**Densities of states near the Fermi level in a set of crystals that contain titanium**

What follows is a table of densities of states near the Fermi level for 19 crystals that contain titanium, computed with r2SCAN+rVV10 in VASP. Before these runs, all structures were relaxed with r2SCAN. Mean atomic mass in the table comes from the formula, not from the calculations.

```
crystal             mean atomic mass (u)  DOS within 0.2 eV of the Fermi level (states/eV per atom)
TiAlCo4 (F-43m)                    51.76                                                      1.069
TiNbCu2 (P-6m2)                    66.97                                                      0.980
TiNb2Ru3 (P4/mmm)                  89.48                                                      0.931
TiAlNi4 (F-43m)                    51.60                                                      0.793
Sr2LaTiO6 (Fm-3m)                  45.80                                                      0.761
Ti3CoPd2Ge3 (Amm2)                 70.36                                                      0.760
Ti2Ru3MoSi3 (Amm2)                 64.35                                                      0.703
Ti2V2Si3Ge (Pmmm)                  44.31                                                      0.583
ZrTi2WSi4 (Pmmm)                   60.39                                                      0.579
TiNbAl2Ru4 (R-3m)                  74.88                                                      0.540
Ti3WSi4 (Pm)                       54.97                                                      0.511
TiNiGe2 (Pmn2_1)                   62.95                                                      0.435
TiMo3N4 (P2/m)                     48.97                                                      0.430
Ti3N2 (R-3c)                       34.32                                                      0.404
Ti3Nb2N5 (R-3m)                    39.94                                                      0.390
Hf3Ti3C4 (P3m1)                    72.71                                                      0.368
TiNbSi2Ge2 (C2)                    57.03                                                      0.274
TiW3Si5 (Cm)                       82.20                                                      0.185
ZrTi2C3 (P-3m1)                    37.17                                                      0.133
```

For ZrTi2C3 the density of states near the Fermi level is 0.133 states/eV per atom, the lowest in the set, whereas TiAlCo4 reaches 1.069 states/eV per atom, the highest. Comparing density of states near the Fermi level with mean atomic mass across the table, I don't see a clear pattern.

Take Sr2LaTiO6 and Ti3CoPd2Ge3: almost equal in density of states near the Fermi level, at 0.761 states/eV per atom and 0.760 states/eV per atom, but clearly apart in mean atomic mass, at 45.80 u and 70.36 u. The 3 crystals that contain aluminium have a mean density of states near the Fermi level of 0.801 states/eV per atom, the others one of 0.527 states/eV per atom.